### Computed change in volume per atom, distance to the site's neighbours and maximum gap near the Fermi level of point defects in crystals that contain boron

The table below contains 18 point defects in crystals that contain boron. For each of them it gives the change in volume per atom, distance to the site's neighbours and maximum gap near the Fermi level, which were calculated with r2SCAN using VASP.

| crystal | crystal structure | defect | change in volume (%) | mean distance to neighbours (Å) | max. gap near the Fermi level (eV) |
|---|---|---|---|---|---|
| BaAlBO3F2 | P-62c | 16.7% La | -0.681 | 2.86 | 7.13 |
| BPO4 | I-4 | As-doped, cell of 30 atoms | 1.885 | 1.69 | 6.43 |
| LaB3O6 | C2/c | Y-doped, cell of 40 atoms | -2.115 | 2.54 | 5.55 |
| InBO3 | R-3c | 12.5% Si | 2.742 | 1.60 | 2.99 |
| Al3InB2N6 | P1 | 5.56% O | 0.568 | 1.65 | 2.76 |
| ZrBN2Cl | I-4m2 | O-doped, cell of 25 atoms | 1.030 | 1.30 | 2.76 |
| AlB3N4 | P-4m2 | 8.33% Hg | 8.652 | 2.02 | 2.71 |
| B12AsP | R3m | C-doped, cell of 56 atoms | -0.345 | 1.78 | 2.50 |
| B3PN2 | Cmc2_1 | 5.56% Si | 2.663 | 1.81 | 1.83 |
| AlBPN | P3m1 | Si-doped, cell of 36 atoms | 2.259 | 1.78 | 1.51 |
| B6P5N | Cm | 6.67% S | -0.116 | 1.99 | 1.35 |
| B6P | R-3m | Se-doped, cell of 28 atoms | 2.510 | 1.97 | 1.34 |
| B6AsP5 | Cm | C-doped, cell of 36 atoms | -2.669 | 1.71 | 1.29 |
| B6O | R-3m | 12.5% N | 0.224 | 1.48 | 1.05 |
| B3AsP2 | Pmm2 | Si-doped, cell of 24 atoms | 3.930 | 2.21 | 1.03 |
| BAs | zinc blende | Cd-doped, cell of 54 atoms | 3.097 | 2.39 | 0.93 |
| Al3BAs2P2 | P3m1 | Si-doped, cell of 32 atoms | 2.481 | 2.26 | 0.65 |
| Al4BAs5 | R3m | Zn-doped, cell of 30 atoms | -0.325 | 2.42 | 0.37 |

Knowing the maximum gap near the Fermi level of a crystal in this set does not tell you much about its change in volume per atom. The maximum gap near the Fermi level hardly separates O-doped ZrBN2Cl (2.76 eV) from AlB3N4 with 8.33% Hg (2.71 eV), whereas the change in volume per atom does: 1.030 % for O-doped ZrBN2Cl and 8.652 % for AlB3N4 with 8.33% Hg.